# Comparing outward shift of the neighbours, density of states near the Fermi level and defect formation energy across point defects in crystals that contain chromium

Below are 8 point defects in crystals that contain chromium. Their outward shift of the neighbours, density of states near the Fermi level and defect formation energy come from calculations with PBEsol, run in VASP 6.6.1.

| crystal | crystal structure | defect | mean outward shift of neighbours (Å) | DOS within 0.4 eV of the Fermi level (states/eV per atom) | defect formation energy (eV) |
|---|---|---|---|---|---|
| NbCr2MoN2 | P4mm | Nb-on-Cr antisite (site 2 of 2), cell of 24 atoms | 0.082 | 0.454 | 0.25 |
| Cr2CoNiSb2 | R3m | Co-on-Cr antisite (next to 1 Co and 3 Ni), cell of 24 atoms | −0.052 | 0.959 | 0.30 |
| CrMo2N3 | P-6m2 | Mo vacancy, cell of 23 atoms | 0.047 | 0.583 | 0.69 |
| CrMoN2 | Pmm2 | Cr vacancy, cell of 31 atoms | 0.069 | 0.544 | 1.07 |
| ZrCr2 | cubic Laves | Zr-on-Cr antisite, cell of 24 atoms | 0.116 | 0.918 | 1.42 |
| CrSb2 | I4/mcm | Sb vacancy, cell of 23 atoms | −0.028 | 0.741 | 1.52 |
| Cr3Si | Pm-3n | Cr-on-Si antisite, cell of 32 atoms | −0.002 | 0.773 | 2.90 |
| Cr3WO8 | Cmmm | Cr vacancy (site 1 of 2), cell of 23 atoms | 0.165 | 0.305 | 4.89 |

- Put the defect formation energy column next to the outward shift of the neighbours column and no pattern appears. In this set there is no clear link between them.
- The Cr vacancy in Cr3WO8 has the highest defect formation energy in the table, 4.89 eV. At the other end, the Nb-on-Cr antisite in NbCr2MoN2 has the lowest defect formation energy, 0.25 eV.
- The 3 crystals that contain molybdenum have a mean defect formation energy of 0.67 eV. For the rest, the mean is 2.21 eV.

We treat the defects as neutral. Each energy assumes that atoms are exchanged with the pure elements.